For 6 hydrogen interstitials in crystals that contain germanium, the maximum shift of a host atom and maximum gap near the Fermi level were calculated with PBE in CP2K. The values are collected in the following table.

| crystal | crystal structure | defect | max. shift of a host atom (Å) | max. gap near the Fermi level (eV) |
|---|---|---|---|---|
| SiGe4SnN8 | Pm | H interstitial, cell of 29 atoms | 0.81 | 1.30 |
| SiGeO4 | I-4 | H interstitial, −2% biaxial strain in the (001) plane, cell of 31 atoms | 0.57 | 2.97 |
| Si2Ge | C2/m | H interstitial, cell of 37 atoms | 0.54 | 0.26 |
| SiGe | R-3m | H interstitial, cell of 53 atoms | 0.44 | 0.30 |
| GeO2 | P4_2/mnm | H interstitial, cell of 25 atoms | 0.25 | 1.06 |
| CaGaGeH | P3m1 | H interstitial, cell of 37 atoms | 0.15 | 0.25 |

The largest maximum shift of a host atom in the table belongs to the H interstitial in SiGe4SnN8 (0.81 Å), the smallest to the H interstitial in CaGaGeH (0.15 Å). A crystal with a larger maximum shift of a host atom usually also has a larger maximum gap near the Fermi level, with some exceptions. The comparison of the H interstitial in Si2Ge with the H interstitial in GeO2 departs from the trend: the maximum shift of a host atom is 0.54 Å for the H interstitial in Si2Ge and 0.25 Å for the H interstitial in GeO2, but the maximum gap near the Fermi level is 0.26 eV and 1.06 eV, so the H interstitial in Si2Ge has the smaller value.